### Calculated band gaps for crystals with the zinc-blende structure

For 13 crystals with the zinc-blende structure we have calculated the band gaps with PBE, using Elk, and the results are collected in the following table. The geometries entering these calculations come from a prior relaxation with r2SCAN. The mean atomic mass listed in the table follows from the formula of each crystal and does not depend on the calculations.

| crystal | band gap (eV) | mean atomic mass (u) |
|---|---|---|
| TaC | 0.00 | 96 |
| SnC | 0.74 | 65 |
| SiGe | 0.57 | 50 |
| CdSe | 0.56 | 96 |
| HgSe | 0.00 | 140 |
| InAs | 0.00 | 95 |
| BP | 1.24 | 21 |
| InSb | 0.00 | 118 |
| AlAs | 1.46 | 51 |
| GaP | 1.60 | 50 |
| InP | 0.59 | 73 |
| ZnS | 2.15 | 49 |
| TiC | 0.44 | 30 |

Splitting the table into the 3 crystals that contain indium and those that do not, we find mean values of the band gap of 0.20 eV and 0.88 eV respectively. We can see a general tendency here: where the band gap is larger, the mean atomic mass is mostly lower. SnC is one case that doesn't fit. Its band gap of 0.74 eV is larger than the 0.44 eV of TiC. Its mean atomic mass of 65 u is higher than the 30 u of TiC.

Calculations with PBE usually underestimate band gaps compared with measurement.